The table lists 8 point defects in crystals that contain nitrogen with their maximum atomic spin moment and gap between filled and empty levels. All values come from PBE calculations run in GPAW.

| crystal | crystal structure | defect | max. spin moment of an atom (μB) | gap between filled and empty levels (eV) |
|---|---|---|---|---|
| Sc3InN4 | I4/mmm | N interstitial, cell of 33 atoms | 0.13 | 0.000 |
| Hf3Si3N8 | R3 | C-doped, cell of 28 atoms | 0.23 | 0.958 |
| ZnSiN2 | P3m1 | Sb-doped, +1.2% biaxial strain in the (0001) plane, cell of 36 atoms | 0.14 | 0.000 |
| SiGeSnN4 | Cm | Ge vacancy (6-fold site), cell of 27 atoms | 0.22 | 0.000 |
| AlN | zinc blende | 12.5% Zn | 0.10 | 0.000 |
| Si3Ge3N8 | Pm | 12.5% C | 0.23 | 0.151 |
| Si5GeN8 | I-4 | C-doped, cell of 28 atoms | 0.23 | 0.890 |
| ScAl4InN6 | Cm | 8.33% Cd | 0.14 | 0.088 |

Now split the table. 5 crystals contain silicon. Their mean maximum atomic spin moment is 0.21 μB. The others average 0.12 μB. Put the gap between filled and empty levels next to the maximum atomic spin moment. Where the gap between filled and empty levels is larger, the maximum atomic spin moment is mostly larger as well. ScAl4InN6 with 8.33% Cd and the Ge vacancy in SiGeSnN4 break the pattern. The gap between filled and empty levels of ScAl4InN6 with 8.33% Cd is larger: 0.088 eV against 0.000 eV. But its maximum atomic spin moment is smaller: 0.14 μB against 0.22 μB.